For 18 crystals of space group Amm2 that contain tin, the densities are given in the following table. The values were obtained from calculations with PBE in GPAW. The mean atomic mass in the table is not a result of the calculations. It follows directly from the formula.

\begin{tabular}{lrr}
\hline
crystal & mean atomic mass (u) & density (g/cm³) \\
\hline
Si14GeSn & 36.53 & 2.8 \\
MgV2SnO8 & 31.07 & 4.1 \\
Si8GeSn6C & 63.85 & 4.4 \\
CaSnSeO2 & 53.95 & 5.0 \\
BaTi2SnO6 & 44.78 & 5.5 \\
SiGe4SnPb2 & 106.46 & 6.0 \\
Ge4SnPb3 & 128.85 & 6.6 \\
Ba3ZrRuSnO9 & 57.80 & 6.7 \\
Ba3ZrSnPbO9 & 64.87 & 7.1 \\
BaSn2PbO6 & 67.79 & 7.8 \\
BaHf2SnO6 & 70.90 & 7.9 \\
Mn3Cu3Sn2 & 74.11 & 8.3 \\
Cu3Ag3Sn2 & 93.96 & 9.1 \\
CoNiCu4Sn2 & 76.15 & 9.1 \\
Au4SnPbP4 & 123.77 & 9.6 \\
Mn3CuAu2Sn2 & 107.47 & 10.5 \\
Cu2AuSn & 110.69 & 11.1 \\
Cu3AgAu2Sn2 & 116.23 & 11.1 \\
\hline
\end{tabular}

- In general, the mean atomic mass tends to be higher where the density is higher. This is a tendency, not a strict rule.
- The trend does not hold everywhere. Compared with Ge4SnPb3, CoNiCu4Sn2 has a higher density (9.1 g/cm³ against 6.6 g/cm³), but its mean atomic mass is lower (76.15 u against 128.85 u).
- Although the atoms of Ge4SnPb3 are heavier, it is the less dense of the two. This is explained by the room they take up: the volume per atom is 32.3 Å³ for Ge4SnPb3, compared with 13.9 Å³ for CoNiCu4Sn2.
- A further exception is found for BaSn2PbO6 and SiGe4SnPb2. The higher density is held by BaSn2PbO6 (7.8 g/cm³ against 6.0 g/cm³), yet its mean atomic mass is lower: 67.79 u compared with 106.46 u for SiGe4SnPb2.
- In SiGe4SnPb2 the atoms are heavier than in BaSn2PbO6, yet the density is lower. This is because the volume per atom of SiGe4SnPb2, 29.3 Å³, is greater than that of BaSn2PbO6, 14.4 Å³.

It should be kept in mind that such calculations cannot tell whether every crystal listed here can actually be made. Some are known only from calculations.